# Table of electron affinity and ionisation energy for films that contain aluminium

For 10 films that contain aluminium, the table gives the electron affinity and ionisation energy as calculated with PBEsol in SIESTA. Relaxation of the crystal structures had been done with r2SCAN before the present calculations.

| crystal | crystal structure | film | electron affinity (eV) | ionisation energy (eV) |
|---|---|---|---|---|
| AlAs(110) | zinc blende | 6.0 Å | 5.0 | 5.29 |
| Sc3Al2N5(100) | C2/m | 17.6 Å | 3.0 | 3.81 |
| Al3GaBiAs3(11-20) | R3m | 6.2 Å | 4.8 | 4.78 |
| Al2SbP(11-20) | P3m1 | 14.3 Å | 3.9 | 4.59 |
| Al5As3P2(100) | I-4m2 | 7.9 Å | 4.2 | 5.32 |
| Sc2AlIn3N6(010) | C2/m | 9.6 Å | 3.4 | 3.80 |
| AlIn2SbP2(11-20) | P-3m1 | 3.8 Å | 4.6 | 4.64 |
| AlGa2As2P(010) | Cm | 7.9 Å | 4.1 | 5.20 |
| AlGa3InP5(11-20) | R3m | 5.9 Å | 4.9 | 5.42 |
| Al4Sb3As(11-20) | R3m | 6.4 Å | 4.8 | 4.94 |

The highest ionisation energy in the table belongs to AlGa3InP5(11-20), the lowest ionisation energy to Sc2AlIn3N6(010). On the whole, a higher ionisation energy goes with a larger electron affinity. Compare Al5As3P2(100) and Al3GaBiAs3(11-20): the first has the higher ionisation energy, 5.32 eV against 4.78 eV, but its electron affinity is smaller, 4.2 eV against 4.8 eV. The mean ionisation energy is 5.11 eV for the 5 crystals that contain arsenic and 4.45 eV for the others.